### Results for crystals of space group P-62m: shear modulus, minimum optical phonon frequency, elastic constant C13 and maximum zone-centre phonon frequency without LO shift

This table contains 10 crystals of space group P-62m together with their shear modulus, minimum optical phonon frequency, elastic constant C13 and maximum zone-centre phonon frequency without LO shift. None of the values were taken from elsewhere, since I calculated all of them with SevenNet-l3i5 in SevenNet 0.13.0.

```
crystal      shear modulus (GPa)  min. optical phonon at Γ (cm⁻¹)  C13 (GPa)  max. phonon at Γ, no LO shift (cm⁻¹)
Mg4AsI5                        7                           -129.2         14                                283.56
ZrHfMn2Si2                    52                            -99.1        107                                383.81
YGaSi                          9                            -49.8         56                                245.30
Mg4AsBr5                       9                             36.8         17                                301.90
Mg4AsCl5                      12                             66.0         18                                325.37
La3TiO6                       17                             74.4         63                                578.30
Zr3Al3Ag2Pd                   28                             76.7        100                                334.16
Ta6Si2B                       91                             86.3        153                                479.08
Ti4P2C                        78                             99.4        115                                574.09
Ta5VN6                       118                            108.9        190                                661.27
```

In general I found that a higher shear modulus goes together with a higher elastic constant C13, but not in every case. An example that breaks the pattern is Mg4AsCl5 compared with YGaSi. Its shear modulus (12 GPa) is higher than that of YGaSi (9 GPa), and still its elastic constant C13 (18 GPa) is lower than the 56 GPa of YGaSi. Averaged over the 3 crystals that contain magnesium, the elastic constant C13 is 16 GPa. For the remaining crystals the average is 112 GPa. Of all the crystals in the table, Ta5VN6 has the highest elastic constant C13 (190 GPa) and Mg4AsI5 the lowest (14 GPa).

I have listed imaginary phonon frequencies as negative numbers in the table. Wherever one appears, the structure is not stable in this form.